Computed density of states near the Fermi level and work function of films that contain nitrogen

We run LDA calculations in SIESTA on 11 films that contain nitrogen and collect their density of states near the Fermi level and work function in the table below. We don't relax the structures in these runs. That step uses PBEsol, a different method, and happens first.

```json
[
  {"crystal": "Hf2Ti2C3N(11-20)", "crystal structure": "R-3m", "film": "4.7 Å", "DOS within 0.2 eV of the Fermi level (states/eV per atom)": 0.43, "work function (eV)": 3.73},
  {"crystal": "HfMoN2(100)", "crystal structure": "Pnnm", "film": "7.5 Å", "DOS within 0.2 eV of the Fermi level (states/eV per atom)": 0.70, "work function (eV)": 4.08},
  {"crystal": "WN(11-20)", "crystal structure": "WC type", "film": "4.3 Å", "DOS within 0.2 eV of the Fermi level (states/eV per atom)": 0.65, "work function (eV)": 4.42},
  {"crystal": "TiMoN(110)", "crystal structure": "Imma", "film": "5.9 Å", "DOS within 0.2 eV of the Fermi level (states/eV per atom)": 0.78, "work function (eV)": 3.30},
  {"crystal": "ZrN(110)", "crystal structure": "rock salt", "film": "8.1 Å", "DOS within 0.2 eV of the Fermi level (states/eV per atom)": 0.50, "work function (eV)": 2.69},
  {"crystal": "MoN(11-20)", "crystal structure": "P6_3/mmc", "film": "5.7 Å", "DOS within 0.2 eV of the Fermi level (states/eV per atom)": 0.57, "work function (eV)": 4.30},
  {"crystal": "HfTiN(100)", "crystal structure": "Pmn2_1", "film": "7.8 Å", "DOS within 0.2 eV of the Fermi level (states/eV per atom)": 0.80, "work function (eV)": 2.90},
  {"crystal": "Hf2CN(10-10)", "crystal structure": "P-3m1", "film": "11.0 Å", "DOS within 0.2 eV of the Fermi level (states/eV per atom)": 0.49, "work function (eV)": 3.05},
  {"crystal": "WMoN2(110)", "crystal structure": "Pmm2", "film": "9.1 Å", "DOS within 0.2 eV of the Fermi level (states/eV per atom)": 0.67, "work function (eV)": 3.85},
  {"crystal": "HfTiN2(010)", "crystal structure": "C2/m", "film": "13.9 Å", "DOS within 0.2 eV of the Fermi level (states/eV per atom)": 0.40, "work function (eV)": 3.06},
  {"crystal": "ZrHfN2(110)", "crystal structure": "P4/mmm", "film": "4.5 Å", "DOS within 0.2 eV of the Fermi level (states/eV per atom)": 0.46, "work function (eV)": 2.43}
]
```

The work function runs from 2.43 eV for ZrHfN2(110) up to 4.42 eV for WN(11-20). Knowing the work function of a crystal here tells us little about its density of states near the Fermi level.